Using CP2K and the PBE+D3(BJ) method, we computed the Young's modulus and band gap for 6 crystals of space group P4/mmm, and the table gathers them in one place. One column is different in kind: the mean atomic mass is simply worked out from the formula of each crystal.

| crystal | Young's modulus (GPa) | mean atomic mass (u) | band gap (eV) |
|---|---|---|---|
| SrCaGe2O6 | 285.8 | 36.9 | 0.000 |
| RbGeIBr2 | 33.8 | 89.0 | 0.229 |
| Mg3ZnO4 | 279.4 | 25.3 | 2.465 |
| RbSnIBr2 | 23.0 | 98.2 | 0.152 |
| SrCaF4 | 89.0 | 33.9 | 6.830 |
| BaCdO2 | 106.0 | 70.4 | 0.000 |

On the whole, the Young's modulus and the mean atomic mass move in opposite directions: where the Young's modulus is higher, the mean atomic mass is usually lower. The tendency does not hold everywhere. Compared with Mg3ZnO4, SrCaGe2O6 has a higher Young's modulus (285.8 GPa against 279.4 GPa) but a higher mean atomic mass (36.9 u against 25.3 u). Of the crystals in the table, 3 contain oxygen. Their mean Young's modulus is 223.7 GPa, against 48.6 GPa for the others. With PBE+D3(BJ), calculated band gaps usually come out smaller than those found in measurements. Whether every crystal listed here can actually be made is a question these calculations do not answer, and some of them have so far existed only in theory.